For 12 point defects in crystals that contain cobalt, we calculated distance to the site's neighbours and change in volume per atom with MACE-MPA-0 as implemented in MACE, and the results are collected below.

| crystal | crystal structure | defect | mean distance to neighbours (Å) | change in volume (%) |
|---|---|---|---|---|
| LiCo2 | P6_3/mmc | 4.17% Ni | 2.3968 | 0.254 |
| AlCo2Si2 | P-3m1 | Mn-doped, cell of 30 atoms | 2.5026 | 0.540 |
| Al6Co | I4/mmm | Mn-doped, cell of 35 atoms | 2.4997 | 0.752 |
| FeCo | CsCl type | 6.25% Ru | 2.5230 | 0.851 |
| Fe5CoRh4 | P4/m | 6.67% Pt | 2.6933 | 0.934 |
| Nb2CrCo3 | P6_3/mmc | 25% Zn | 2.4367 | 0.984 |
| CrAlCo2 | Heusler | Mo-doped, cell of 32 atoms | 2.4819 | 1.248 |
| Al3Co | P4/mmm | Zn-doped, cell of 32 atoms | 2.6323 | 1.661 |
| MnCo | CsCl type | Pt-doped, cell of 32 atoms | 2.5804 | 2.104 |
| Co3PtSi3Ge | R3 | 8.33% Ga | 2.7016 | 2.289 |
| CoSi | P2_13 | Bi-doped, cell of 32 atoms | 2.6806 | 3.968 |
| Al2CoNi | P4/mmm | 25% Au | 2.6361 | 4.477 |

The distance to the site's neighbours and the change in volume per atom tend to go up together: where the distance to the site's neighbours is larger, the change in volume per atom is mostly larger as well. The tendency does not hold for Fe5CoRh4 with 6.67% Pt and Pt-doped MnCo. The distance to the site's neighbours is 2.6933 Å for Fe5CoRh4 with 6.67% Pt and 2.5804 Å for Pt-doped MnCo, while the change in volume per atom is 0.934 % and 2.104 % respectively, so the change in volume per atom of Fe5CoRh4 with 6.67% Pt is smaller. The change in volume per atom runs from 0.254 % for LiCo2 with 4.17% Ni up to 4.477 % for Al2CoNi with 25% Au.